# Table of density and mean nearest-neighbour distance for crystals of space group Cmce

I calculated the density and mean nearest-neighbour distance of 13 crystals of space group Cmce with MACE-MPA-0, using MACE, and collect the results in the table below. Unlike the other columns, the mean atomic mass is not a result of the calculations but is fixed by the formula.

| crystal | mean atomic mass (u) | density (g/cm³) | mean nearest-neighbour distance (Å) |
|---|---|---|---|
| La2Co3 | 91 | 7.8 | 2.64 |
| PdGe2 | 84 | 7.8 | 2.60 |
| CoGe2 | 68 | 7.7 | 2.47 |
| Ag2Te | 114 | 7.7 | 2.92 |
| Sn | 119 | 7.1 | 3.25 |
| LaSb2 | 127 | 6.8 | 3.09 |
| LaTeO | 94 | 6.7 | 2.57 |
| MgHfO3 | 50 | 6.7 | 2.08 |
| Ca2OsO4 | 48 | 6.2 | 2.08 |
| LaSeO | 78 | 6.2 | 2.41 |
| Ca2TaO4 | 46 | 5.6 | 2.10 |
| LaSO | 62 | 5.3 | 2.30 |
| GeO | 44 | 4.7 | 1.95 |

In this set, the mean nearest-neighbour distance is largest for Sn and smallest for GeO, at 3.25 Å and 1.95 Å respectively. I observe a general tendency for the mean atomic mass to be higher in crystals whose mean nearest-neighbour distance is larger, with some exceptions. An exception is Ca2TaO4: its mean nearest-neighbour distance of 2.10 Å is larger than that of MgHfO3 (2.08 Å), but its mean atomic mass is lower, 46 u compared with 50 u. In the series LaSO 2.30 Å, LaSeO 2.41 Å, LaTeO 2.57 Å, where only one element changes down a group, the mean nearest-neighbour distance rises at every step.